This page collects calculated effective hole mass and minimum direct gap for 10 crystals of space group Pm. The calculations were carried out in GPAW at the PBEsol level. Prior to these calculations, the structures were relaxed with PBE. Mean atomic masses are taken from the formulas and are not results of the calculations.

\begin{tabular}{lrrr}
\hline
crystal & hole mass (mₑ) & minimum direct gap (eV) & mean atomic mass (u) \\
\hline
YAlGa2N4 & 2.932 & 2.1 & 38.92 \\
Ta2NbVO10 & 2.414 & 1.7 & 47.55 \\
HfMoO5 & 2.012 & 0.9 & 50.63 \\
ZrSi2GeO8 & 1.720 & 1.5 & 29.00 \\
ZnCdSn2O4 & 1.717 & 0.8 & 59.90 \\
Si5GeN8 & 1.072 & 4.0 & 23.22 \\
BaTiSO2 & 0.708 & 1.7 & 49.85 \\
Si7SnC8 & 0.651 & 1.5 & 25.71 \\
NbSbTe5 & 0.406 & 0.5 & 121.81 \\
Zn2Cd2SeS3 & 0.301 & 0.7 & 66.34 \\
\hline
\end{tabular}

The largest minimum direct gap in the table is found for Si5GeN8 (4.0 eV), the smallest for NbSbTe5 (0.5 eV). In general, the mean atomic mass is lower where the minimum direct gap is larger. This does not hold for every pair. YAlGa2N4 has a larger minimum direct gap than Si7SnC8 (2.1 eV against 1.5 eV), but a higher mean atomic mass (38.92 u against 25.71 u). Among the listed crystals, 3 contain silicon. Their mean minimum direct gap is 2.3 eV, against 1.2 eV for the others.